# Films with (110) faces: calculated density of states near the Fermi level and net spin moment per atom

The table below collects the calculated density of states near the Fermi level and net spin moment per atom of 18 films with (110) faces, obtained with LDA in VASP.

| crystal | crystal structure | film | DOS within 0.2 eV of the Fermi level (states/eV per atom) | net moment per atom (μB) |
|---|---|---|---|---|
| In2CoNi(110) | P4/mmm | 4.3 Å | 1.2 | 0.2 |
| MnRh(110) | CsCl type | 8.4 Å | 1.2 | 1.9 |
| MnZnS2(110) | – | 7 Å, Mn at the surface | 0.5 | 1.1 |
| MnCo2Si(110) | Heusler | 3.9 Å | 1.0 | 1.0 |
| FeCo(110) | CsCl type | 11.7 Å | 0.8 | 2.1 |
| MnS(110) | rock salt | 6.8 Å | 0.9 | 1.6 |
| CeY2Te3(110) | – | 8 Å, Y at the surface | 2.1 | 0.2 |
| Mg2MnZn3S6(110) | – | 7 Å, Mg at the surface | 0.2 | 0.4 |
| CeTe(110) | CsCl type | 5.3 Å | 4.2 | 0.7 |
| MnAl2Ni(110) | P4/mmm | 3.9 Å | 0.7 | 0.6 |
| Fe2CoNi(110) | P4/mmm | 6.1 Å | 1.0 | 1.9 |
| MnNi2Sb(110) | Heusler | 4.2 Å | 0.8 | 1.1 |
| TiMnCo2(110) | Heusler | 8.0 Å | 0.7 | 1.0 |
| TiFe2Co3(110) | – | 12 Å, Ti at the surface | 1.1 | 1.4 |
| CoCuAg(110) | I4mm | 7.4 Å | 1.0 | 0.5 |
| Co2Ni2Pd(110) | I4mm | 7.1 Å | 1.3 | 1.0 |
| Fe3NiB2(110) | Fmm2 | 5.3 Å | 0.9 | 0.9 |
| MnRhP4(110) | P2/m | 9.7 Å | 0.5 | 0.1 |

Across these crystals, the density of states near the Fermi level does not follow the net spin moment per atom in any evident way.